Results for crystals that contain cobalt: maximum atomic spin moment, volume per atom and band gap on the k-point mesh

We calculated the maximum atomic spin moment, volume per atom and band gap on the k-point mesh of 17 crystals that contain cobalt. The calculations used PBE+U and were run in VASP. Gaps under 0.1 eV are given as zero.

| crystal | structure | max. spin moment of an atom (μB) | volume per atom (Å³) | gap on the k-point mesh (eV) |
|---|---|---|---|---|
| BaCo3Ru4O12 | Im-3 | 2.5 | 10.90 | 0.00 |
| Co4Pb2O9F2 | C2/m | 2.5 | 11.72 | 0.00 |
| Na2CoRe2O8 | P-1 | 2.5 | 12.85 | 0.18 |
| Co2Ru2O7 | Fd-3m | 2.7 | 10.97 | 0.00 |
| Co5RuO8 | Cm | 2.7 | 10.91 | 0.00 |
| CsBa2Co2F9 | R3m | 2.8 | 15.81 | 3.51 |
| Rb4CoNi3F12 | R-3m | 2.8 | 15.22 | 3.55 |
| NaCaCo2F7 | Imma | 2.8 | 13.12 | 3.27 |
| Rb2ZrCo3F12 | R-3m | 2.8 | 17.48 | 3.21 |
| Cr3Co2NiO8 | R-3m | 2.9 | 10.64 | 0.00 |
| Sr5CrCo2O10 | Cm | 2.9 | 14.42 | 0.57 |
| CsNb2CoO7 | Pmc2_1 | 3.0 | 14.35 | 1.07 |
| RbCoGe3O8 | C2 | 3.0 | 17.33 | 1.80 |
| Cs2FeCoF6 | P-3m1 | 3.8 | 19.17 | 2.67 |
| Cd3FeCoO6 | R-3c | 4.2 | 12.70 | 0.74 |
| EuCo2C2 | I4/mcm | 6.7 | 15.60 | 0.00 |
| GdFe2CoGe2 | P6/mmm | 7.0 | 15.19 | 0.00 |

The band gap on the k-point mesh and the volume per atom tend to rise together. A larger band gap on the k-point mesh usually comes with a larger volume per atom. Compare Cd3FeCoO6 with EuCo2C2. The band gap on the k-point mesh is 0.74 eV for Cd3FeCoO6 and 0.00 eV for EuCo2C2. The volume per atom is 12.70 Å³ for Cd3FeCoO6 and 15.60 Å³ for EuCo2C2, so it is smaller for the crystal with the larger band gap on the k-point mesh. The 6 crystals that contain fluorine have a mean band gap on the k-point mesh of 2.70 eV. The others have a mean of 0.40 eV. With almost equal band gaps on the k-point mesh (3.27 eV and 3.21 eV), NaCaCo2F7 and Rb2ZrCo3F12 still differ clearly in volume per atom: 13.12 Å³ against 17.48 Å³.